The distance to the site's neighbours, substitution energy and density of states near the Fermi level of 12 point defects in crystals that contain selenium were calculated with rev-vdW-DF2. The program was VASP 6.6.1. The results are in the table.

```
crystal	crystal structure	defect	mean distance to neighbours (Å)	substitution energy (eV)	DOS within 0.4 eV of the Fermi level (states/eV per atom)
TiMoTe2Se2	P3m1	Br-doped, cell of 24 atoms	2.655	-1.28	0.462
GeSnSe4	P-3m1	Al-doped, cell of 24 atoms	2.591	-0.82	0.456
MoTeSe	Pm	Br-doped, cell of 24 atoms	2.721	-0.34	0.349
TiSe2	CdI2 type	La-doped, cell of 27 atoms	2.901	0.29	0.339
TaMoTeSe3	P3m1	Sb-doped, cell of 24 atoms	2.953	0.54	0.401
TaMo3Se8	P-6m2	Te-doped, cell of 36 atoms	2.720	0.67	0.236
NbMoSe2S2	P-6m2	Cr-doped, cell of 24 atoms	2.464	0.77	0.522
PtSnSe4	P2/m	Sb-doped, cell of 24 atoms	2.862	0.86	0.263
ZrWTe2Se2	P3m1	V-doped, cell of 24 atoms	2.663	1.29	0.417
PtSe2	CdI2 type	Te-doped, cell of 27 atoms	2.786	1.48	0.312
TaMoSe3S	P3m1	N-doped, cell of 24 atoms	2.016	1.95	0.424
HfTiSe4	P-3m1	Bi-doped, cell of 24 atoms	2.825	4.41	0.406
```

There is a trend. A larger distance to the site's neighbours tends to go with a lower density of states near the Fermi level. Sb-doped TaMoTeSe3 has a larger distance to the site's neighbours than Te-doped TaMo3Se8 (2.953 Å against 2.720 Å). Yet its density of states near the Fermi level is higher: 0.401 states/eV per atom against 0.236 states/eV per atom. A similar distance to the site's neighbours does not mean a similar density of states near the Fermi level. Sb-doped PtSnSe4 and Bi-doped HfTiSe4 show this. Their distance to the site's neighbours values are 2.862 Å and 2.825 Å. Their density of states near the Fermi level values are 0.263 states/eV per atom and 0.406 states/eV per atom.

Each defect is neutral. Its energy assumes that atoms are exchanged with the pure elements.